**Results for crystals with the cubic perovskite structure: density, volume per atom and band gap**

We calculate the density, volume per atom and band gap of 10 crystals with the cubic perovskite structure with PW91, using VASP, and collect the results in the table below.

| crystal | density (g/cm³) | volume per atom (Å³) | band gap (eV) |
|---|---|---|---|
| ScAlO3 | 4.1 | 9.66 | 1.428 |
| BaRuO3 | 7.2 | 13.15 | 0.000 |
| BaNbO3 | 6.6 | 13.96 | 0.000 |
| BaSnO3 | 6.9 | 14.66 | 0.373 |
| BaZrO3 | 6.1 | 15.18 | 3.119 |
| RbBiO3 | 6.9 | 16.40 | 0.000 |
| CsBiO3 | 7.5 | 17.27 | 0.000 |
| RbCdCl3 | 3.4 | 29.42 | 1.752 |
| CsCdCl3 | 3.9 | 30.12 | 1.704 |
| CsSnI3 | 4.2 | 49.93 | 0.481 |

Crystals with a larger band gap mostly have a lower density. A comparison of BaZrO3 and ScAlO3 runs against this tendency. BaZrO3 has the larger band gap of the two (3.119 eV against 1.428 eV), while its density (6.1 g/cm³) is higher than that of ScAlO3 (4.1 g/cm³).